### Defect formation energy and gap between filled and empty levels across point defects in crystals that contain magnesium

This table holds defect formation energy and gap between filled and empty levels for 12 point defects in crystals that contain magnesium. The values come from PBEsol calculations in VASP 6.6.1.

```
crystal      crystal structure                                                                        defect  defect formation energy (eV)  gap between filled and empty levels (eV)
Mg2ZnCdO4                 P3m1                                           Mg-on-Cd antisite, cell of 32 atoms                        -3.568                                     1.315
MgZn2S3                   P3m1                                    S vacancy (next to 4 Zn), cell of 23 atoms                         3.753                                     1.533
Mg2Ge             antifluorite                                             Li interstitial, cell of 25 atoms                         0.024                                     0.000
MgCoGeO4                  Imma                                           Mg-on-Co antisite, cell of 28 atoms                        -4.528                                     0.589
Mg2SiGeO6                   Cm                                    Mg vacancy (4-fold site), cell of 29 atoms                         5.837                                     0.463
MgZnCd2S4                 P3m1                           S vacancy (next to 1 Cd and 3 Zn), cell of 31 atoms                         3.220                                     1.381
MgCd3Te2Se2                 Pm                                                  Mg vacancy, cell of 31 atoms                         3.459                                     0.000
MgZn2O3                  I-4m2  Mg-on-Zn antisite, −2.4% biaxial strain in the (001) plane, cell of 30 atoms                        -2.421                                     1.521
MgSiN2                  Pna2_1                                           Si-on-Mg antisite, cell of 32 atoms                         4.106                                     2.060
MgCr2O4                 spinel                                           Mg-on-Cr antisite, cell of 28 atoms                        -1.749                                     0.000
Mg2ZnCdTe4                  Pm                             Te-on-Mg antisite (site 1 of 2), cell of 32 atoms                         3.079                                     0.579
MgPbO2                  P4/nmm                                           Mg-on-Pb antisite, cell of 32 atoms                        -2.153                                     2.029
```

The defect formation energy does not follow the gap between filled and empty levels in any clear way here. Averaged over the 6 crystals that contain oxygen, the defect formation energy is -1.430 eV. The remaining crystals average 2.940 eV. The defect formation energy is highest for the Mg vacancy in Mg2SiGeO6 (5.837 eV) and lowest for the Mg-on-Co antisite in MgCoGeO4 (-4.528 eV).